# Calculated mean nearest-neighbour distance, density of states near the Fermi level and density of crystals that contain bismuth

VASP was used with PBE to calculate the mean nearest-neighbour distance, density of states near the Fermi level and density of the 8 crystals that contain bismuth tabulated below.

| crystal | structure | mean nearest-neighbour distance (Å) | DOS within 0.2 eV of the Fermi level (states/eV per atom) | density (g/cm³) |
|---|---|---|---|---|
| Ga2BiAs | R3m | 2.5720 | 0.134 | 6.16 |
| Zn6InBi | R-3m | 2.6935 | 0.365 | 7.38 |
| Ni2Bi3 | P-3m1 | 2.7365 | 0.651 | 10.65 |
| AlGa3Bi4 | P-43m | 2.7905 | 0.085 | 6.64 |
| GaBi | zinc blende | 2.7939 | 0.126 | 6.89 |
| Ti6BiSb | P-6m2 | 2.8829 | 1.501 | 7.03 |
| ErBi | rock salt | 3.1950 | 3.809 | 9.58 |
| GaPb6Bi | R-3m | 3.3843 | 0.627 | 10.27 |

Of the crystals listed, AlGa3Bi4 has the lowest density of states near the Fermi level (0.085 states/eV per atom) and ErBi the highest (3.809 states/eV per atom). In most cases, the entries with a higher density are also those with a higher density of states near the Fermi level. Ni2Bi3 and ErBi go against this tendency. The density of Ni2Bi3 is higher (10.65 g/cm³ compared with 9.58 g/cm³), but its density of states near the Fermi level, at 0.651 states/eV per atom, is lower than the 3.809 states/eV per atom of ErBi. Of the crystals in the table, 4 contain gallium. Their mean density of states near the Fermi level is 0.243 states/eV per atom, whereas the others average 1.582 states/eV per atom.

As is usual with PBE, the calculated volumes are likely to be a little larger than measured ones, and the densities correspondingly a little low.